**Results for point defects in crystals that contain nitrogen: distance to the site's neighbours, density of states near the Fermi level and change in volume per atom**

I computed the distance to the site's neighbours, density of states near the Fermi level and change in volume per atom of 9 point defects in crystals that contain nitrogen at the PBEsol level with the unnamed plane-wave code, and the table below summarizes the values.

```json
[
  {"crystal": "VMoN2", "crystal structure": "P-6m2", "defect": "Sb-doped, cell of 36 atoms", "mean distance to neighbours (Å)": 2.25, "DOS within 0.4 eV of the Fermi level (states/eV per atom)": 0.48, "change in volume (%)": 3.43},
  {"crystal": "MoN", "crystal structure": "P6_3mc", "defect": "Mn-doped, cell of 32 atoms", "mean distance to neighbours (Å)": 2.12, "DOS within 0.4 eV of the Fermi level (states/eV per atom)": 0.43, "change in volume (%)": -1.11},
  {"crystal": "ZrTiN2", "crystal structure": "C2", "defect": "W-doped, cell of 32 atoms", "mean distance to neighbours (Å)": 2.17, "DOS within 0.4 eV of the Fermi level (states/eV per atom)": 0.39, "change in volume (%)": 0.21},
  {"crystal": "ZrN", "crystal structure": "rock salt", "defect": "6.25% Ru", "mean distance to neighbours (Å)": 2.24, "DOS within 0.4 eV of the Fermi level (states/eV per atom)": 0.38, "change in volume (%)": -1.14},
  {"crystal": "Hf2TiN3", "crystal structure": "P2_1/m", "defect": "S-doped, cell of 24 atoms", "mean distance to neighbours (Å)": 2.41, "DOS within 0.4 eV of the Fermi level (states/eV per atom)": 0.36, "change in volume (%)": 4.02},
  {"crystal": "HfN", "crystal structure": "rock salt", "defect": "Ce-doped, cell of 32 atoms", "mean distance to neighbours (Å)": 2.36, "DOS within 0.4 eV of the Fermi level (states/eV per atom)": 0.34, "change in volume (%)": 2.09},
  {"crystal": "ZrHfN2", "crystal structure": "P-6m2", "defect": "25% C", "mean distance to neighbours (Å)": 2.27, "DOS within 0.4 eV of the Fermi level (states/eV per atom)": 0.26, "change in volume (%)": 2.03},
  {"crystal": "Al3AsN2", "crystal structure": "I-4m2", "defect": "20% Se, −0.75% biaxial strain in the (001) plane", "mean distance to neighbours (Å)": 2.40, "DOS within 0.4 eV of the Fermi level (states/eV per atom)": 0.11, "change in volume (%)": 0.06},
  {"crystal": "Ga2In2AsN3", "crystal structure": "R3m", "defect": "Zn-doped, cell of 32 atoms", "mean distance to neighbours (Å)": 2.07, "DOS within 0.4 eV of the Fermi level (states/eV per atom)": 0.07, "change in volume (%)": -2.20}
]
```

In this set, the change in volume per atom is largest for S-doped Hf2TiN3 and smallest for Zn-doped Ga2In2AsN3. As a rule, though with some exceptions, I find a larger change in volume per atom for crystals whose distance to the site's neighbours is larger. This does not hold for Al3AsN2 with 20% Se and Sb-doped VMoN2. Although the distance to the site's neighbours of Al3AsN2 with 20% Se is larger (2.40 Å compared with 2.25 Å), its change in volume per atom of 0.06 % is smaller than the 3.43 % of Sb-doped VMoN2.